The mean nearest-neighbour distance and electron affinity of films that contain carbon

The table below lists the mean nearest-neighbour distance and electron affinity of 9 films that contain carbon, which I calculated with PBE in the unnamed plane-wave code.

```json
[
  {"crystal": "ZrCdSeC(11-20)", "crystal structure": "P3m1", "film": "8.0 Å", "mean nearest-neighbour distance (Å)": 2.300, "electron affinity (eV)": 3.743},
  {"crystal": "Al2TeC(11-20)", "crystal structure": "R3m", "film": "5.4 Å", "mean nearest-neighbour distance (Å)": 2.103, "electron affinity (eV)": 4.163},
  {"crystal": "Si2GeC(11-20)", "crystal structure": "P3m1", "film": "3.5 Å", "mean nearest-neighbour distance (Å)": 1.933, "electron affinity (eV)": 4.435},
  {"crystal": "TaSi2SnC2(11-20)", "crystal structure": "P3m1", "film": "6.2 Å", "mean nearest-neighbour distance (Å)": 2.008, "electron affinity (eV)": 4.605},
  {"crystal": "Ag4GeCS6(010)", "crystal structure": "Cm", "film": "17.7 Å", "mean nearest-neighbour distance (Å)": 2.134, "electron affinity (eV)": 4.707},
  {"crystal": "SnC(11-20)", "crystal structure": "P3m1", "film": "3.6 Å", "mean nearest-neighbour distance (Å)": 1.855, "electron affinity (eV)": 3.721},
  {"crystal": "Ge3C(11-20)", "crystal structure": "P-6m2", "film": "9.1 Å", "mean nearest-neighbour distance (Å)": 2.118, "electron affinity (eV)": 4.324},
  {"crystal": "Sc2SeC(11-20)", "crystal structure": "R3m", "film": "5.7 Å", "mean nearest-neighbour distance (Å)": 2.204, "electron affinity (eV)": 2.923},
  {"crystal": "Al2CS(11-20)", "crystal structure": "R3m", "film": "3.5 Å", "mean nearest-neighbour distance (Å)": 2.011, "electron affinity (eV)": 3.034}
]
```

I find the largest mean nearest-neighbour distance for ZrCdSeC(11-20), at 2.300 Å, and the smallest for SnC(11-20), at 1.855 Å. If there is a connection between electron affinity and mean nearest-neighbour distance in these crystals, the table does not show it clearly.